Calculated maximum atomic spin moment and degree of spin polarisation near the Fermi level of crystals of three elements

We calculate the maximum atomic spin moment and degree of spin polarisation near the Fermi level of 12 crystals of three elements with PBEsol, using FLEUR MaX-R8.1, and collect the values in the table below. Before these calculations, the crystal structures are relaxed with PBE.

```
crystal    structure  max. spin moment of an atom (μB)  degree of spin polarisation (%)
BaMn2O3         Cmmm                               3.4                             29.2
MnFe2Co2        Fmmm                               2.3                             16.8
LaFeSi        I4_1md                               1.7                             42.2
FeCoB2        P2_1/m                               1.1                             66.4
Eu3CdO4        Pm-3m                               6.7                             92.6
MnZn2Cu       P4/mmm                               2.8                             33.9
MnNiP          P-62m                               2.4                             58.9
Fe3RhN         Pm-3m                               2.5                             32.8
Co3Cu3Sn2       R-3m                               1.5                             44.6
CrNi6Mo         Pmm2                               1.5                             24.0
MnNiGe      P6_3/mmc                               2.9                             18.3
ZrCrRu2       P4/mmm                               2.1                             74.3
```

The degree of spin polarisation near the Fermi level ranges from 16.8 % for MnFe2Co2 to 92.6 % for Eu3CdO4. The table shows no clear relation between the degree of spin polarisation near the Fermi level and the maximum atomic spin moment. Averaged over the 5 crystals that contain manganese, the degree of spin polarisation near the Fermi level is 31.4 %, compared with 53.8 % for the rest.